Using ABINIT with PBE, we computed the minimum direct gaps for a set of 13 crystals that contain sulfur, listed in the table that follows. Structural relaxation was done in a separate step with PBEsol, ahead of these calculations. The mean atomic mass listed for each crystal is fixed by its formula and is not an outcome of the calculations.

```
crystal,structure,mean atomic mass (u),minimum direct gap (eV)
Au8SO3,P-42m,137.98,0.41
Cs4Au6S5,P31m,124.92,2.34
Cd5Te4S,R3m,110.45,0.35
GePbSeS,R3m,97.72,0.18
Ag5PS4Cl2,Amm2,64.12,1.69
MgCdSeS,R3m,61.94,1.19
KAg2PS4,I-42m,51.76,1.76
ZnS,zinc blende,48.72,2.21
Zn4S3O,P3m1,46.71,0.84
MgZn2S3,R3m,41.87,2.44
Al2S3,R3,30.03,2.08
Al2S3,Cc,30.03,2.95
NaHS,P2_1/m,18.69,3.28
```

The largest minimum direct gap belongs to NaHS and the smallest minimum direct gap to GePbSeS, with 3.28 eV and 0.18 eV respectively. Crystals with a higher mean atomic mass mostly have a smaller minimum direct gap, though the trend is not strict. Compare Cs4Au6S5 with Zn4S3O: the mean atomic mass is higher for Cs4Au6S5 (124.92 u against 46.71 u), while the minimum direct gap is larger (2.34 eV against 0.84 eV). Calculations like these don't tell us whether all of these crystals can actually be made, and some of them exist only on paper.